## Results for point defects in crystals that contain oxygen: change in volume per atom and distance to the site's neighbours

We calculate the change in volume per atom and distance to the site's neighbours of 10 point defects in crystals that contain oxygen with PET-OMat-S in UPET, and the table below gives the results.

| crystal | crystal structure | defect | change in volume (%) | mean distance to neighbours (Å) |
|---|---|---|---|---|
| La4Se3O4 | Amm2 | Sb-doped, cell of 33 atoms | 1.3 | 3.413 |
| Mg2ZnCdO4 | P3m1 | 25% Cl | 19.3 | 2.646 |
| HfO2 | P4_2/nmc | 12.5% F | −0.9 | 2.258 |
| HfSn3O8 | P2/m | 12.5% N | 1.6 | 2.143 |
| YTaO4 | P2/c | Hf-doped, cell of 24 atoms | 0.8 | 2.112 |
| MgSiO3 | C2/c | 25% Sb | 7.2 | 2.023 |
| ZrO2 | P4_2/nmc | Au-doped, cell of 48 atoms | 2.2 | 2.000 |
| KNbO3 | Amm2 | 25% W, −1% biaxial strain in the (100) plane | −0.4 | 1.963 |
| SiGeO4 | P2_1 | Ga-doped, cell of 24 atoms | 2.8 | 1.836 |
| TaVO5 | Pnma | W-doped, cell of 28 atoms | 1.9 | 1.807 |

The distance to the site's neighbours ranges from 1.807 Å for W-doped TaVO5 to 3.413 Å for Sb-doped La4Se3O4. For these crystals, the distance to the site's neighbours tells us little about the change in volume per atom: the two show no clear relation.